The table below lists the maximum zone-centre phonon frequency without LO shift, mean nearest-neighbour distance and transverse speed of sound of 19 crystals of space group Pmm2, all calculated with MACE-MPA-0 in MACE 0.3.16. Bear in mind that such calculations say nothing about whether each of these crystals can be made. Some are known only on paper.

| crystal | max. phonon at Γ, no LO shift (cm⁻¹) | mean nearest-neighbour distance (Å) | transverse speed of sound (km/s) |
|---|---|---|---|
| SrHgPCl | 327.47 | 2.72 | 1.392 |
| Cu2AgSn | 170.84 | 2.76 | 1.660 |
| Ni3Ag3Sn2 | 186.96 | 2.75 | 1.773 |
| MgPbSeS | 283.14 | 2.67 | 1.786 |
| Ba10Al10InPb | 266.15 | 3.19 | 1.964 |
| TiTaGe2 | 230.70 | 2.70 | 2.169 |
| Zn6Te2SeS3 | 274.45 | 2.46 | 2.183 |
| FeCo2Pt | 211.78 | 2.54 | 2.368 |
| FeNiCuPd | 238.95 | 2.58 | 2.764 |
| FeCo2Ni | 243.37 | 2.49 | 2.862 |
| SrCaHf2O6 | 787.60 | 2.13 | 2.909 |
| BaHf2PbO6 | 709.69 | 2.20 | 2.969 |
| Ti3NbO8 | 799.08 | 1.89 | 3.015 |
| ZrHf2CrN4 | 534.43 | 2.19 | 3.263 |
| TaCo8NiW2 | 257.38 | 2.53 | 3.301 |
| TaCo8NiMo2 | 249.77 | 2.53 | 3.405 |
| ZrMoS2 | 307.21 | 2.53 | 3.499 |
| NaLaTi2O6 | 782.06 | 2.07 | 3.839 |
| NbMoN2 | 554.27 | 2.20 | 4.237 |

As a general trend, a crystal with a larger mean nearest-neighbour distance tends to have a lower maximum zone-centre phonon frequency without LO shift. The trend does not hold for SrHgPCl and FeCo2Ni. Although the mean nearest-neighbour distance of SrHgPCl is larger (2.72 Å against 2.49 Å), its maximum zone-centre phonon frequency without LO shift of 327.47 cm⁻¹ is higher than the 243.37 cm⁻¹ of FeCo2Ni.

The mean maximum zone-centre phonon frequency without LO shift is 769.61 cm⁻¹ among the 4 crystals that contain oxygen and 289.12 cm⁻¹ among those that do not. The maximum zone-centre phonon frequency without LO shift ranges from 170.84 cm⁻¹ for Cu2AgSn up to 799.08 cm⁻¹ for Ti3NbO8.